# Mean nearest-neighbour distance, Young's modulus and bulk modulus of crystals of three elements

This table lists the mean nearest-neighbour distance, Young's modulus and bulk modulus of 8 crystals of three elements. All values were calculated with PET-OMat-S in UPET 0.3.1.

\begin{tabular}{lrrrr}
\hline
crystal & structure & mean nearest-neighbour distance (Å) & Young's modulus (GPa) & bulk modulus (GPa) \\
\hline
Ti2CuPt & P4/mmm & 2.69 & 89.3 & 153.0 \\
MgHgS2 & P-4m2 & 2.50 & 47.2 & 52.3 \\
VMoC2 & P3m1 & 2.14 & 463.7 & 324.2 \\
Fe6CoNi & P4/mmm & 2.46 & 198.9 & 163.2 \\
LaSn2Pb & P4/mmm & 3.43 & 54.3 & 50.5 \\
MgCo3O4 & Amm2 & 1.98 & 76.6 & 114.0 \\
Zn3Al5Au4 & P-42m & 2.61 & 23.2 & 86.5 \\
YHfFe4 & F-43m & 2.64 & 131.2 & 90.6 \\
\hline
\end{tabular}

Across the table, a higher Young's modulus tends to go with a higher bulk modulus. LaSn2Pb and Zn3Al5Au4 are an example where the tendency fails: the Young's modulus of LaSn2Pb is higher (54.3 GPa against 23.2 GPa), and still its bulk modulus, 50.5 GPa, is lower than the 86.5 GPa found for Zn3Al5Au4. VMoC2 has the highest bulk modulus in the table, at 324.2 GPa. The lowest bulk modulus belongs to LaSn2Pb, at 50.5 GPa.